**Calculated band gap, mean nearest-neighbour distance and formation energy for crystals that contain zinc**

I ran HSE06 calculations in the unnamed plane-wave code for 10 crystals that contain zinc and collected their band gap, mean nearest-neighbour distance and formation energy in the table below.

```
crystal       structure  band gap (eV)  mean nearest-neighbour distance (Å)  formation energy (eV/atom)
ZnGeSb2           I-42d           0.48                               2.6484                     −0.0676
MgZn2N2           P-3m1           1.46                               2.0842                     −0.2007
ZnCu2GeTeSe3         P1           1.07                               2.4400                     −0.4384
SrZnSi         P6_3/mmc           0.00                               2.7785                     −0.4538
ZnGaAgSe3            Cm           1.06                               2.4512                     −0.6570
TiZnCu2Se2S2       Fmm2           1.34                               2.3303                     −0.8187
ZnSe                R3m           2.36                               2.4682                     −0.8714
ZnCdSn2O6            R3           2.77                               2.0552                     −1.4958
ZnAlNO           Pca2_1           3.64                               1.8688                     −1.5735
Ca2ZnWO6           I4/m           4.72                               2.0194                     −2.4659
```

Ca2ZnWO6 has the largest band gap in the table, at 4.72 eV, and SrZnSi the smallest band gap, at 0.00 eV. The data show an inverse link between band gap and mean nearest-neighbour distance, although some crystals may not follow it. One exception is ZnSe: its band gap is larger than that of ZnCu2GeTeSe3 (2.36 eV against 1.07 eV), yet its mean nearest-neighbour distance is larger (2.4682 Å against 2.4400 Å). Mean band gap: 3.71 eV for the 3 crystals that contain oxygen, 1.11 eV for the others.